### Calculated density and volume per atom of crystals with the zinc-blende structure that contain sulfur

Take 6 crystals with the zinc-blende structure that contain sulfur. Their density and volume per atom, as listed below, were obtained from RPBE calculations in the unnamed code. The mean atomic mass is given by the composition. The calculations do not produce it.

| crystal | density (g/cm³) | volume per atom (Å³) | mean atomic mass (u) |
|---|---|---|---|
| MgS | 1.965 | 23.8 | 28.18 |
| MnS | 4.557 | 15.8 | 43.50 |
| ZnS | 3.865 | 20.9 | 48.72 |
| CdS | 4.423 | 27.1 | 72.23 |
| SnS | 3.468 | 36.1 | 75.38 |
| HgS | 6.881 | 28.1 | 116.33 |

SnS has the largest volume per atom here, 36.1 Å³. MnS has the smallest, 15.8 Å³. The mean atomic mass and the volume per atom tend to move together. A higher mean atomic mass usually comes with a larger volume per atom. There can be exceptions.

MnS and MgS break the pattern. The mean atomic mass of MnS is higher: 43.50 u against 28.18 u. But its volume per atom is smaller: 15.8 Å³ against 23.8 Å³. Take this series: ZnS 20.9 Å³, CdS 27.1 Å³, HgS 28.1 Å³. One element steps down its group. With each step the volume per atom increases. Measured volumes are usually a little smaller than those from RPBE. So densities from RPBE are slightly too low.